Mean nearest-neighbour distance, formation energy and density of states near the Fermi level for crystals of space group Cm that contain platinum

For 11 crystals of space group Cm that contain platinum, the table shows mean nearest-neighbour distance, formation energy and density of states near the Fermi level. These are results of PBEsol calculations run in VASP.

| crystal | mean nearest-neighbour distance (Å) | formation energy (eV/atom) | DOS within 0.2 eV of the Fermi level (states/eV per atom) |
|---|---|---|---|
| Fe2CoPtB2 | 2.115 | −0.229 | 0.87 |
| CoNi3Pt2 | 2.520 | −0.033 | 1.28 |
| PtW2Si3 | 2.541 | −0.204 | 0.47 |
| CoNiPt2 | 2.564 | −0.061 | 1.19 |
| Fe3CoPt3 | 2.563 | −0.098 | 0.97 |
| Pt3TeSe4S | 2.490 | −0.398 | 0.27 |
| FePt3B4 | 2.008 | −0.051 | 0.32 |
| ZrPt2GeN4 | 1.918 | 0.280 | 0.48 |
| Pt3W2Ge | 2.666 | −0.128 | 0.57 |
| Al5CoPt | 2.529 | −0.369 | 0.41 |
| Cu3Ag2Pt | 2.601 | 0.044 | 0.32 |

Knowing the density of states near the Fermi level of a crystal in this table says little about its mean nearest-neighbour distance. Of the crystals listed, Pt3W2Ge has the largest mean nearest-neighbour distance (2.666 Å). The smallest belongs to ZrPt2GeN4 (1.918 Å).